Crystals of three elements and their band gaps

We use VASP 6.6.1 with HSEsol to calculate the band gaps of 13 crystals of three elements. The table shows the results. We first relax all structures with PBEsol and then carry out the calculations on them. The formula of each crystal fixes its mean atomic mass, so this column is not a result of the calculations.

```
crystal	band gap (eV)	mean atomic mass (u)
Cu4Br3Cl (P-43m)	2.130	66
NaMnF3 (cubic perovskite)	3.606	27
ScSbSe3 (Cc)	0.706	81
Hg2SeS (P-4m2)	0.000	128
Cd2SeS (P-4m2)	1.661	84
MgZnO2 (Pmc2_1)	3.733	30
Si2N2O (Cmc2_1)	6.467	20
Hf3GeO8 (R-3)	5.150	61
KZnAs (P6_3/mmc)	1.151	60
Cd5Se2S3 (R3m)	1.584	82
Si3Ge4Sn3 (Cm)	0.649	73
HfTiO4 (Pnc2)	4.804	48
SrSnO3 (Imma)	3.334	51
```

The largest band gap we find is that of Si2N2O, 6.467 eV, and the smallest band gap is that of Hg2SeS, 0.000 eV. As a rule, the table shows a lower mean atomic mass for crystals whose band gap is larger. The trend breaks for Cd2SeS and Si3Ge4Sn3. Although the band gap of Cd2SeS is larger (1.661 eV, compared with 0.649 eV for Si3Ge4Sn3), the mean atomic mass of Cd2SeS is higher (84 u, compared with 73 u). Averaged over the 5 crystals that contain oxygen, the band gap is 4.698 eV. For the remaining crystals, the mean is 1.436 eV.